The net spin moment per atom, degree of spin polarisation near the Fermi level and density of states near the Fermi level of crystals that contain copper as calculated

I used SIESTA with vdW-DF to calculate the net spin moment per atom, degree of spin polarisation near the Fermi level and density of states near the Fermi level of 6 crystals that contain copper. The table collects the results. I had relaxed the crystal structures with PBE before these calculations.

\begin{tabular}{lrrr}
\hline
crystal & net moment per atom (μB) & degree of spin polarisation (\%) & DOS within 0.2 eV of the Fermi level (states/eV per atom) \\
\hline
Ti4CuPd (P4/mmm) & 0.302 & 2 & 1.6 \\
Co4CuPd (P4/mmm) & 1.300 & 79 & 1.5 \\
CoCu (WC type) & 0.783 & 67 & 1.0 \\
TiCuBi (P6\_3/mmc) & 0.348 & 22 & 0.8 \\
FeCuP (P-62m) & 0.658 & 1 & 0.5 \\
HfCdCu2O4 (P-3m1) & 0.045 & 1 & 0.4 \\
\hline
\end{tabular}

As a rule, the net spin moment per atom and the degree of spin polarisation near the Fermi level rise together in this table, though not in every case. I note FeCuP and Ti4CuPd as one departure from the rule. The net spin moment per atom of FeCuP (0.658 μB) is larger than that of Ti4CuPd (0.302 μB), and still its degree of spin polarisation near the Fermi level, 1 %, is lower than 2 %. No crystal here has a net spin moment per atom above that of Co4CuPd (1.300 μB) or below that of HfCdCu2O4 (0.045 μB).